## Maximum atomic spin moments for a set of crystals of space group C2/m

The table lists the maximum atomic spin moments of 13 crystals of space group C2/m, calculated with PBEsol in GPAW 26.7.0. The mean atomic masses listed are formula-based values, not calculation results.

<table>
<tr><th>crystal</th><th>max. spin moment of an atom (μB)</th><th>mean atomic mass (u)</th></tr>
<tr><td>NiAu</td><td>0.38</td><td>127.8</td></tr>
<tr><td>MnCo3Ni2Pt2</td><td>2.99</td><td>92.4</td></tr>
<tr><td>ZnFeO2</td><td>3.41</td><td>38.3</td></tr>
<tr><td>V2MnO6</td><td>4.03</td><td>28.1</td></tr>
<tr><td>Sr2RuBiO6</td><td>1.92</td><td>58.1</td></tr>
<tr><td>Mn2Cu3</td><td>2.91</td><td>60.1</td></tr>
<tr><td>Cr2CuO3</td><td>3.08</td><td>35.9</td></tr>
<tr><td>ScFe2BiO6</td><td>1.80</td><td>46.2</td></tr>
<tr><td>TiFe2</td><td>1.35</td><td>53.2</td></tr>
<tr><td>Cr3Fe4</td><td>2.01</td><td>54.2</td></tr>
<tr><td>MnCuO2</td><td>3.57</td><td>37.6</td></tr>
<tr><td>Fe2Sb2O7</td><td>3.64</td><td>42.5</td></tr>
<tr><td>Ni2Rh3Ru</td><td>0.21</td><td>87.9</td></tr>
</table>

Among the listed crystals, maximum atomic spin moment is largest for V2MnO6 (4.03 μB) and smallest for Ni2Rh3Ru (0.21 μB). In most cases the mean atomic mass is lower where the maximum atomic spin moment is larger. MnCo3Ni2Pt2 deviates from this trend: its maximum atomic spin moment (2.99 μB) exceeds that of TiFe2 (1.35 μB), yet its mean atomic mass (92.4 u) is higher than that of TiFe2 (53.2 u).